Listed below are the lattice parameter a, elastic constant C44 and Poisson's ratio of 7 crystals of the CsCl type, each of them calculated at the r2SCAN level with VASP 6.6.1.

| crystal | a (Å) | C44 (GPa) | Poisson's ratio |
|---|---|---|---|
| TiCo | 2.9881 | 90 | 0.269 |
| TiOs | 3.0832 | 126 | 0.270 |
| SrHg | 3.9686 | 20 | 0.272 |
| MnSi | 2.7665 | 152 | 0.285 |
| ScPt | 3.2907 | 55 | 0.358 |
| HfPt | 3.3100 | 49 | 0.413 |
| AgPb | 3.6186 | 11 | 0.451 |

On the whole, crystals with a higher elastic constant C44 tend to have a smaller lattice parameter a, although the tendency is not without exceptions. An exception can be seen in TiOs compared with TiCo, since TiOs has a higher elastic constant C44 (126 GPa as opposed to 90 GPa) but a larger lattice parameter a (3.0832 Å as opposed to 2.9881 Å). Within this set, MnSi has the highest elastic constant C44, at 152 GPa, whereas AgPb has the lowest elastic constant C44, at 11 GPa.